**A table of Fermi velocity and density of states near the Fermi level for crystals that contain platinum**

Consider the 10 crystals that contain platinum in the table below, whose Fermi velocity and density of states near the Fermi level have been obtained from TPSS calculations run in VASP. The calculations were done on structures relaxed beforehand with a separate method, PBE. Note that the column for the mean atomic mass comes from the formula alone and not from the calculations.

| crystal | structure | mean Fermi velocity (×10⁵ m/s) | DOS within 0.2 eV of the Fermi level (states/eV per atom) | mean atomic mass (u) |
|---|---|---|---|---|
| NiPtSe2 | P-3m1 | 4.1 | 0.7 | 103 |
| Cu2Pt | I4/mmm | 7.9 | 0.4 | 107 |
| Pt2Ru | CdI2 type | 4.1 | 1.3 | 164 |
| CoPd2Pt | Cm | 3.1 | 1.1 | 117 |
| CoPdPt | P3m1 | 3.8 | 1.1 | 120 |
| ZnPtSe2 | P-3m1 | 5.1 | 0.5 | 105 |
| Au2Pt | I4/mmm | 7.8 | 0.4 | 196 |
| Ni2Pt | I4/mmm | 3.0 | 1.4 | 104 |
| Ag2Pt | I4/mmm | 8.4 | 0.4 | 137 |
| MnFeNiPt | Pmmm | 3.1 | 1.0 | 91 |

As a rule, though not without exceptions, a higher Fermi velocity goes together with a lower density of states near the Fermi level in this table. A case that runs against it is Pt2Ru, whose Fermi velocity of 4.1 ×10⁵ m/s exceeds the 3.1 ×10⁵ m/s of MnFeNiPt, while its density of states near the Fermi level of 1.3 states/eV per atom is higher than the value for MnFeNiPt, 1.0 states/eV per atom.

The Fermi velocity is highest for Ag2Pt, at 8.4 ×10⁵ m/s, and lowest for Ni2Pt, at 3.0 ×10⁵ m/s. Along Cu2Pt 7.9 ×10⁵ m/s, Ag2Pt 8.4 ×10⁵ m/s, Au2Pt 7.8 ×10⁵ m/s, where only one element is exchanged for its neighbour in the same group, the Fermi velocity changes direction along the way. Averaging the Fermi velocity over the 3 crystals that contain nickel gives 3.4 ×10⁵ m/s, compared with 5.7 ×10⁵ m/s for the rest.